Using HSE06 in VASP, the gap between filled and empty levels and maximum atomic spin moment were calculated for 7 point defects in crystals that contain gallium, and these values make up the table below. For the structures, I used geometries that had been relaxed earlier with r2SCAN.

```
crystal    crystal structure                               defect  gap between filled and empty levels (eV)  max. spin moment of an atom (μB)
GaP              zinc blende                             6.25% Se                                      0.67                               0.3
Sc2GaInO6                 R3           Pb-doped, cell of 40 atoms                                      1.08                               0.3
GaN              zinc blende           Au-doped, cell of 32 atoms                                      0.00                               0.5
Sr6GaN5             P6_3/mcm         Sr vacancy, cell of 23 atoms                                      0.82                               0.6
GaCuSe2                I-42d            V-doped, cell of 32 atoms                                      1.63                               2.0
CrGaO3                   R3c  Ga-on-Cr antisite, cell of 40 atoms                                      4.40                               2.9
AlGa5N6                   R3                               20% Fe                                      2.91                               4.0
```

The gap between filled and empty levels and the maximum atomic spin moment appear to be linked, since a larger gap between filled and empty levels generally comes with a larger maximum atomic spin moment in this set. Pb-doped Sc2GaInO6 does not follow this trend, however: its gap between filled and empty levels is larger than that of Au-doped GaN (1.08 eV against 0.00 eV), yet its maximum atomic spin moment, 0.3 μB, is smaller than the 0.5 μB of Au-doped GaN.